Elastic constant C13 and shear modulus for crystals that contain nickel

The table below gives calculated elastic constant C13 and shear modulus for 10 crystals that contain nickel, obtained with r2SCAN as implemented in the unnamed plane-wave code. Whether each of these crystals can be made is not shown by the calculations, and some of them exist only on paper.

| crystal | C13 (GPa) | shear modulus (GPa) |
|---|---|---|
| SrNiBr6 (R-3m) | 15 | 6.8 |
| SrNiCl6 (R-3m) | 21 | 9.1 |
| SrNiF6 (R-3m) | 40 | 29.6 |
| CoNi2IrSi8 (R-3m) | 113 | 72.3 |
| Al3CoNiPt (P4mm) | 172 | 82.2 |
| Ti2GaNi2P (R3m) | 92 | 89.6 |
| Al2NiRu (P4/mmm) | 122 | 114.4 |
| Al3CoNiRu (P4mm) | 124 | 121.4 |
| NiRu3 (P-6m2) | 175 | 152.3 |
| Ni2Ir7 (P-31m) | 182 | 185.0 |

Of the crystals listed, SrNiBr6 has the lowest elastic constant C13 (15 GPa) and Ni2Ir7 the highest (182 GPa). Sorting the table by shear modulus shows that the elastic constant C13 is mostly higher where the shear modulus is higher, though not in every case.

The trend does not hold for Al2NiRu and Al3CoNiPt. Although Al2NiRu has the higher shear modulus of the two (114.4 GPa versus 82.2 GPa), its elastic constant C13 of 122 GPa is lower than that of Al3CoNiPt (172 GPa). Of the crystals in the table, 3 contain strontium. Their mean elastic constant C13 is 25 GPa, whereas the others average 140 GPa.